Density of states near the Fermi level and density across crystals that contain silicon

For 16 crystals that contain silicon, the density of states near the Fermi level and density were calculated with r2SCAN, using the unnamed code. The results are collected in the table that follows.

| crystal | structure | DOS within 0.2 eV of the Fermi level (states/eV per atom) | density (g/cm³) |
|---|---|---|---|
| WSiGe | P4/nmm | 0.11 | 11.06 |
| TaSiSb | P4/nmm | 0.20 | 10.06 |
| NiIrSi2 | Pmn2_1 | 0.15 | 9.63 |
| TaCoSi2 | Pmmm | 0.63 | 9.46 |
| ThSi | Pnma | 0.59 | 8.85 |
| Ti2PtSi2 | P4/mbm | 0.57 | 7.84 |
| Ti3Co3SiGe2 | P-6 | 0.69 | 6.89 |
| Ni5Si3Ge2 | C2/m | 0.47 | 6.85 |
| TiWSiC3 | P3m1 | 0.35 | 6.77 |
| CoNiSi2 | P2_1 | 0.38 | 6.71 |
| ZrTiSi2Ge2 | C2 | 0.33 | 5.82 |
| SiSn | R-3m | 0.18 | 4.50 |
| Y2AlSi2 | Immm | 0.44 | 4.25 |
| ZrSi4Ge4C | Imm2 | 0.20 | 4.21 |
| Si5Ge4C | R3m | 0.04 | 3.84 |
| ScSi | Cmcm | 0.48 | 3.35 |

The density does not appear to follow the density of states near the Fermi level in any recognisable way here.